**Table of crystals of space group R3m that contain tin with lattice parameter a, density and formation energy**

We calculate lattice parameter a, density and formation energy for 12 crystals of space group R3m that contain tin with SCAN, running VASP 6.6.1, and list the results below. The column of mean atomic mass comes from the chemical formula alone.

| crystal | a (Å) | density (g/cm³) | formation energy (eV/atom) | mean atomic mass (u) |
|---|---|---|---|---|
| SiSn2Pb5 | 4.69 | 7.4 | 0.1752 | 162.69 |
| Si3Sn2Pb3 | 4.44 | 6.3 | 0.3329 | 117.91 |
| SnPbSeS | 4.21 | 6.6 | -0.4680 | 109.24 |
| Ge4Sn | 4.15 | 5.4 | 0.0557 | 81.85 |
| SiGe5Sn2 | 4.15 | 5.1 | 0.0911 | 78.58 |
| Ge9Sn | 4.09 | 5.3 | 0.0323 | 77.24 |
| GeSnSeS | 3.98 | 5.1 | -0.2816 | 75.59 |
| Si3Ge3Sn2 | 4.11 | 4.6 | 0.1335 | 67.45 |
| Si2Ge3Sn2C | 3.94 | 4.9 | 0.5277 | 65.44 |
| Si3Sn | 4.03 | 3.6 | 0.1705 | 50.74 |
| MgSnN2 | 3.40 | 5.1 | -0.3915 | 42.76 |
| SiSn2C5 | 3.25 | 5.4 | 1.1366 | 40.70 |

The table shows the mean atomic mass mostly following the lattice parameter a: larger lattice parameter a, higher mean atomic mass. Compare Si3Ge3Sn2 with Ge9Sn: the lattice parameter a of Si3Ge3Sn2 is larger (4.11 Å against 4.09 Å), and still its mean atomic mass is lower, at 67.45 u against 77.24 u. We split the table: 3 crystals contain lead and average 4.45 Å for the lattice parameter a, the remaining ones 3.90 Å. For the lattice parameter a, SiSn2Pb5 leads the table with 4.69 Å, and SiSn2C5 comes last with 3.25 Å.

These calculations do not show whether all of these crystals can be made, and some exist only on paper.